Crystals of the NiAs type: Poisson's ratio, shear modulus and lattice parameter c

The table lists the Poisson's ratio, shear modulus and lattice parameter c of 12 crystals of the NiAs type, calculated with PBE in GPAW.

\begin{tabular}{lrrr}
\hline
crystal & Poisson's ratio & shear modulus (GPa) & c (Å) \\
\hline
InTe & 0.27 & 21.3 & 7.67 \\
GeTe & 0.25 & 29.1 & 7.28 \\
TaAs & 0.25 & 101.6 & 7.08 \\
NbP & 0.25 & 108.9 & 6.72 \\
TiAs & 0.27 & 64.2 & 6.10 \\
YN & 0.25 & 87.6 & 5.98 \\
InN & 0.40 & 32.5 & 5.69 \\
PdSi & 0.41 & 28.0 & 5.57 \\
ScN & 0.26 & 108.0 & 5.44 \\
FeSe & 0.30 & 35.5 & 5.03 \\
AlN & 0.21 & 175.6 & 4.89 \\
SiC & 0.24 & 155.9 & 4.76 \\
\hline
\end{tabular}

At 0.41, the Poisson's ratio of PdSi is the highest. At 0.21, that of AlN is the lowest. Crystals with a higher shear modulus mostly have a lower Poisson's ratio. The tendency does not hold for TiAs against GeTe. With a shear modulus of 64.2 GPa against 29.1 GPa, TiAs still has a Poisson's ratio of 0.27, which is higher than the 0.25 of GeTe. Likewise, InN has a higher shear modulus than InTe, 32.5 GPa compared with 21.3 GPa, and still its Poisson's ratio is higher, 0.40 compared with 0.27.